The table below lists the Fermi velocity, density of states near the Fermi level and volume per atom I have calculated so far for 13 crystals that contain molybdenum, using rSCAN in VASP 6.6.1. The mean atomic mass column is taken from the formulas and not from any of the runs.

```
crystal   structure  mean atomic mass (u)  mean Fermi velocity (×10⁵ m/s)  DOS within 0.2 eV of the Fermi level (states/eV per atom)  volume per atom (Å³)
W2Mo         I4/mmm                   155                             7.7                                                      0.476                  15.7
IrMo        WC type                   144                             6.0                                                      0.756                  14.8
ReMo3        P4/mmm                   119                             5.6                                                      0.808                  15.4
TiNiWMo       F-43m                    97                             2.8                                                      1.213                  14.4
NbMo           Cmmm                    94                             7.8                                                      0.600                  16.8
NiMo         P4/mmm                    77                             4.1                                                      0.994                  12.9
HfMoN2        P-6m2                    76                             2.7                                                      0.590                  10.7
HfMoCN         P3m1                    75                             3.6                                                      0.356                  11.1
AlNiCuMo       Pmmm                    61                             2.7                                                      0.956                  12.9
NbMoCN         P3m1                    54                             3.4                                                      0.296                  10.8
CrMoC2         R-3m                    43                             3.8                                                      0.430                   9.7
TiMoN2        P-6m2                    43                             2.2                                                      0.292                   9.8
AlMoN2         P3m1                    38                             2.4                                                      0.734                  11.1
```

Broadly, a crystal with a higher Fermi velocity also has a higher mean atomic mass in these results. The trend fails for CrMoC2 and HfMoN2. CrMoC2 leads in Fermi velocity, 3.8 ×10⁵ m/s to 2.7 ×10⁵ m/s, and yet its mean atomic mass of 43 u is lower than the 76 u of HfMoN2. Averaged over the 5 crystals that contain nitrogen, the Fermi velocity is 2.9 ×10⁵ m/s. For the rest it is 5.1 ×10⁵ m/s.